### Table of ionisation energy and band gap for films that contain germanium

The table lists ionisation energy and band gap for 9 films that contain germanium. All values were calculated with PBEsol in VASP 6.6.1.

```
crystal           crystal structure              film  ionisation energy (eV)  band gap (eV)
SiGe(100)                      Imm2   3.9 Å, H-capped                    4.98          2.019
GeO2(110)                    rutile            15.7 Å                    7.81          1.423
Si3Ge2(110)                    C2/m   7.7 Å, H-capped                    4.79          1.403
Si2Ge(100)                     C2/m   5.8 Å, H-capped                    4.82          1.399
SiGe5(100)                     Imm2   8.0 Å, H-capped                    4.46          1.075
Ge5Te3S2(010)                    Cm             8.0 Å                    4.81          0.702
Si3Ge(100)                     C2/m  19.0 Å, H-capped                    4.58          0.675
Mg2Ge(111)             antifluorite             7.4 Å                    3.41          0.658
GeSn2Te2S(11-20)               P3m1             8.4 Å                    4.64          0.600
```

For band gap, the top value is 2.019 eV, for SiGe(100). The bottom value is 0.600 eV, for GeSn2Te2S(11-20). A larger band gap mostly goes with a higher ionisation energy in this table. SiGe5(100) goes against this: its band gap is larger than that of GeSn2Te2S(11-20) (1.075 eV against 0.600 eV), yet its ionisation energy is lower (4.46 eV against 4.64 eV).